## Crystals of space group R-3m: minimum direct gaps

The values of minimum direct gaps shown here for 8 crystals of space group R-3m were obtained from calculations with PBE0, run in the unnamed code. Before these calculations, all structures were relaxed with PBEsol. The mean atomic mass is not a result of the calculations, but follows directly from the chemical formula.

| crystal | mean atomic mass (u) | minimum direct gap (eV) |
|---|---|---|
| Pb2SeS | 131.4 | 1.16 |
| RbCd4P3 | 78.5 | 1.21 |
| CsCd4P3 | 84.4 | 1.23 |
| KCd4P3 | 72.7 | 1.25 |
| NaCd4P3 | 70.7 | 1.29 |
| Sc4AlN5 | 27.7 | 3.11 |
| Sr3Nb2O8 | 44.4 | 6.64 |
| Sr3P2O8 | 34.8 | 8.42 |

The largest minimum direct gap in the table belongs to Sr3P2O8 (8.42 eV), the smallest to Pb2SeS (1.16 eV). In most pairs of crystals, the one with the larger minimum direct gap has the lower mean atomic mass. The tendency does not hold for CsCd4P3 and RbCd4P3. Although the minimum direct gap of CsCd4P3 is larger (1.23 eV compared with 1.21 eV), its mean atomic mass of 84.4 u is higher than the 78.5 u of RbCd4P3.